Table: density, mean nearest-neighbour distance and density of states near the Fermi level of crystals of space group R-3m

Below are 14 crystals of space group R-3m. Their density, mean nearest-neighbour distance and density of states near the Fermi level come from calculations with vdW-DF-cx, run in VASP. The mean atomic mass is not a calculated result. It follows directly from the formula of each crystal.

| crystal | density (g/cm³) | mean nearest-neighbour distance (Å) | mean atomic mass (u) | DOS within 0.2 eV of the Fermi level (states/eV per atom) |
|---|---|---|---|---|
| AuPd | 15.875 | 2.813 | 151.7 | 0.69 |
| AgPd | 11.442 | 2.797 | 107.1 | 0.47 |
| PdPt | 16.849 | 2.755 | 150.8 | 1.90 |
| CuAg | 9.933 | 2.694 | 85.7 | 0.28 |
| FePd | 10.126 | 2.646 | 81.1 | 0.86 |
| CuPt | 15.853 | 2.640 | 129.3 | 0.42 |
| CuPd | 10.665 | 2.623 | 85.0 | 0.47 |
| AlCu | 5.575 | 2.590 | 45.3 | 0.34 |
| Zn2SeS | 5.795 | 2.566 | 60.4 | 0.23 |
| SiSn | 4.517 | 2.551 | 73.4 | 0.27 |
| InAuN2 | 11.225 | 2.322 | 85.0 | 0.58 |
| Zr2Hf2CN3 | 10.345 | 2.261 | 74.2 | 0.29 |
| Zr2Nb2CN3 | 7.664 | 2.234 | 52.8 | 0.36 |
| Zr2Ti2CN3 | 6.334 | 2.200 | 41.5 | 0.34 |

The highest density in this set belongs to PdPt, and the lowest density belongs to SiSn. Their values are 16.849 g/cm³ and 4.517 g/cm³. Most crystals with a higher density also have a higher mean atomic mass. This is a tendency, not a strict rule. Not every pair fits. Compare Zr2Ti2CN3 (density 6.334 g/cm³, mean atomic mass 41.5 u) with SiSn (density 4.517 g/cm³, mean atomic mass 73.4 u). The density is higher for Zr2Ti2CN3, and yet the mean atomic mass is lower. Compare SiSn with Zr2Ti2CN3. The atoms of SiSn are heavier, but they also occupy more space: 26.98 Å³ against 10.89 Å³. Since density is the mean atomic mass over the volume per atom, SiSn ends up less dense. The 5 crystals that contain palladium have a mean density of 12.991 g/cm³. For the rest, the mean is 8.582 g/cm³.